### Calculated volume per atom and Fermi velocity for crystals that contain cobalt

We calculated volume per atom and Fermi velocity for 18 crystals that contain cobalt. The method was LDA and the program was GPAW. The results are collected in the table below. One column needs no calculation at all. The mean atomic mass comes straight from the chemical formula.

```
crystal                mean atomic mass (u)  volume per atom (Å³)  mean Fermi velocity (×10⁵ m/s)
CoCuSnBi (P3m1)                      112.54                  17.7                             5.2
NbCoSb (half-Heusler)                 91.20                  16.7                             2.1
CoMo2 (fluorite)                      83.61                  14.8                             3.4
CoW3 (Fm-3m)                         152.61                  14.1                             2.5
TiInFeCo (F-43m)                      69.37                  12.9                             2.3
CoPt (NiAs type)                     127.01                  12.8                             3.6
TaCo2Ru (P4/mmm)                      99.97                  12.2                             3.4
CoRh (Cmmm)                           80.92                  12.2                             2.8
MnCoRhGe (F-43m)                      72.35                  12.2                             4.4
Al2CoIr (P4/mmm)                      76.28                  12.1                             3.5
CoS (NiAs type)                       45.50                  11.6                             3.1
GaCo (CsCl type)                      64.33                  11.3                             2.6
AlCo (CsCl type)                      42.96                  11.0                             3.3
CoNi2Ru (C2/m)                        69.35                  10.8                             2.2
CoCu (NiAs type)                      61.24                  10.5                             3.1
BeGaCo2 (Heusler)                     49.15                   9.9                             4.1
CoPtO2 (R-3m)                         71.50                   9.8                             6.6
MnCo2 (CdI2 type)                     57.60                   9.8                             3.0
```

The mean atomic mass and the volume per atom tend to move together. A crystal with a higher mean atomic mass usually has a larger volume per atom as well. CoPtO2 and CoS go against this tendency. CoPtO2 has the higher mean atomic mass of the two (71.50 u and 45.50 u), but its volume per atom of 9.8 Å³ is smaller than that of CoS, which is 11.6 Å³.